## Band gaps of crystals that contain hydrogen

Using HSEsol in VASP 6.6.1, we computed the band gaps of 9 crystals that contain hydrogen. The table summarizes what came out. The structures used here were first relaxed with PBEsol. The tabulated values were then calculated on those fixed structures. Do not count the mean atomic mass among the computed results. It is fixed by the formula.

```
crystal   structure  mean atomic mass (u)  band gap (eV)
Li6H5F         C2/m                     5            4.8
Li3HF2         C2/c                    10            7.6
Ba2H3NO6      P-62m                    32            4.2
PbH4           Cmcm                    42            0.0
NiH       rock salt                    30            0.0
AuH        wurtzite                    99            0.0
BaH2       fluorite                    46            2.0
PbH2         rutile                    70            0.0
CuH        wurtzite                    32            1.5
```

Sorting by band gap and by mean atomic mass gives broadly opposite orders, since crystals with a larger band gap tend to have a lower mean atomic mass. A counterexample: BaH2 (band gap 2.0 eV, mean atomic mass 46 u) and NiH (band gap 0.0 eV, mean atomic mass 30 u). The band gap of BaH2 is larger, yet its mean atomic mass is higher.